# Crystals of two elements, with calculated density of states near the Fermi level, mean nearest-neighbour distance and density

This table gives the density of states near the Fermi level, mean nearest-neighbour distance and density of 6 crystals of two elements. The values come from r2SCAN calculations run in VASP.

| crystal | structure | DOS within 0.2 eV of the Fermi level (states/eV per atom) | mean nearest-neighbour distance (Å) | density (g/cm³) |
|---|---|---|---|---|
| SiPb3 | P-6m2 | 0.537 | 3.025 | 9.36 |
| Fe7Ru | Im-3m | 0.813 | 2.510 | 8.39 |
| PdSe | wurtzite | 0.854 | 2.444 | 7.01 |
| CoH3 | ReO3 type | 0.768 | 1.555 | 3.42 |
| CsS2 | I4/mmm | 1.474 | 2.458 | 3.07 |
| Na2F | CdI2 type | 0.141 | 2.350 | 1.88 |

The largest mean nearest-neighbour distance in the table belongs to SiPb3, at 3.025 Å. The smallest belongs to CoH3, at 1.555 Å. Crystals with a larger mean nearest-neighbour distance mostly have a higher density as well. This is a tendency, and exceptions occur. CsS2 and PdSe go against this tendency. CsS2 has the larger mean nearest-neighbour distance of the two (2.458 Å against 2.444 Å). Yet its density is lower (3.07 g/cm³ against 7.01 g/cm³). PdSe and CsS2 agree closely in mean nearest-neighbour distance, with 2.444 Å and 2.458 Å. They differ clearly in density, with 7.01 g/cm³ and 3.07 g/cm³.